## Volume per atom and density of crystals of space group Cmmm that contain phosphorus

For 8 crystals of space group Cmmm that contain phosphorus I have put together the volume per atom and density below. None of these numbers are measured. They come from PBE calculations run in VASP. The mean atomic mass is fixed by the formula, so it is not something the calculations produced.

| crystal | mean atomic mass (u) | volume per atom (Å³) | density (g/cm³) |
|---|---|---|---|
| Sn3P4 | 68.58 | 25.47 | 4.5 |
| Si2P | 29.05 | 16.51 | 2.9 |
| Si5P | 28.57 | 17.84 | 2.7 |
| Al2GaP3 | 36.10 | 18.60 | 3.2 |
| Al3Sb2P | 59.24 | 20.94 | 4.7 |
| GaP4 | 38.72 | 19.14 | 3.4 |
| Al4B3P | 21.42 | 15.76 | 2.3 |
| P2Te | 63.18 | 24.70 | 4.2 |

There is a tendency for a larger volume per atom to go with a higher mean atomic mass. It is a tendency, not a strict rule. Compare Si5P with Si2P: the volume per atom is 17.84 Å³ for Si5P and 16.51 Å³ for Si2P, so Si5P has the larger volume per atom. Even so, its mean atomic mass of 28.57 u is lower than the 29.05 u of Si2P. The volume per atom ranges from 15.76 Å³ for Al4B3P up to 25.47 Å³ for Sn3P4.